## Table of maximum gap near the Fermi level and maximum atomic spin moment for point defects in crystals that contain platinum

Data: maximum gap near the Fermi level and maximum atomic spin moment of 10 point defects in crystals that contain platinum, each value calculated in VASP with r2SCAN.

```
crystal     crystal structure                             defect  max. gap near the Fermi level (eV)  max. spin moment of an atom (μB)
PtS                  P4_2/mmc         Fe-doped, cell of 32 atoms                                 0.4                              2.12
Ti2GaPt2Sb              I-42d          V-doped, cell of 24 atoms                                 0.3                              1.58
K2PtC2                  P-3m1         Co-doped, cell of 30 atoms                                 0.9                              1.52
Ca6PtO8                 Fm-3m  Li interstitial, cell of 31 atoms                                 1.2                              0.55
Cs2PtI6                 Fm-3m        I vacancy, cell of 35 atoms                                 0.4                              0.40
Pt2SnS6                     –  Br-doped, sheet, cell of 27 atoms                                 1.0                              0.40
Li2PtH4                I4/mmm        H vacancy, cell of 27 atoms                                 0.9                              0.33
PtSn3SeS7                 R3m         As-doped, cell of 48 atoms                                 0.4                              0.29
PtTe2                       –                     7.14% P, sheet                                 0.3                              0.20
Na2PtC2                 P-3m1       Na vacancy, cell of 29 atoms                                 0.5                              0.11
```

For these crystals, the maximum gap near the Fermi level gives no clear indication of the maximum atomic spin moment.